# Calculated maximum atomic spin moment, formation energy and volume per atom of crystals of space group Fmmm

Using PBE+U in VASP 6.6.1, I worked out the maximum atomic spin moment, formation energy and volume per atom for 13 crystals of space group Fmmm, and these calculated values make up the table below. The mean atomic mass in the table is not a calculated result, as it follows directly from the chemical formula.

\begin{tabular}{lrrrr}
\hline
crystal & max. spin moment of an atom (μB) & formation energy (eV/atom) & mean atomic mass (u) & volume per atom (Å³) \\
\hline
Sr2CrWO6 & 2.83 & -2.76 & 51 & 12.8 \\
Rb2KCo2F7 & 2.77 & -2.72 & 38 & 16.0 \\
Cs2KCo2F7 & 2.77 & -2.70 & 46 & 17.3 \\
CsRb2Co2F7 & 2.77 & -2.68 & 46 & 16.9 \\
Ba4In2Fe2O9 & 3.64 & -2.36 & 61 & 17.5 \\
Ba4In2Co2O9 & 2.51 & -2.31 & 61 & 17.1 \\
KV3AgO7 & 1.10 & -2.15 & 34 & 12.5 \\
Sr4Gd2Pt6O13 & 6.84 & -1.91 & 82 & 16.1 \\
Ba2Co3AgO6 & 2.58 & -1.73 & 55 & 15.1 \\
CaGdPtSi3 & 6.91 & -0.88 & 79 & 20.3 \\
Eu3Rh8B6 & 6.71 & -0.58 & 79 & 14.1 \\
EuIn8Ag4 & 6.75 & -0.14 & 116 & 23.8 \\
Eu3Ag8B6 & 6.78 & 0.34 & 81 & 16.4 \\
\hline
\end{tabular}

Looking at the maximum atomic spin moment, the two ends of the range are CaGdPtSi3 at 6.91 μB and KV3AgO7 at 1.10 μB. There is a general tendency for the maximum atomic spin moment to be larger where the mean atomic mass is higher. Ba4In2Co2O9 and Rb2KCo2F7 are a case where the tendency fails, since Ba4In2Co2O9 has the higher mean atomic mass (61 u compared with 38 u) but a maximum atomic spin moment that is smaller (2.51 μB compared with 2.77 μB).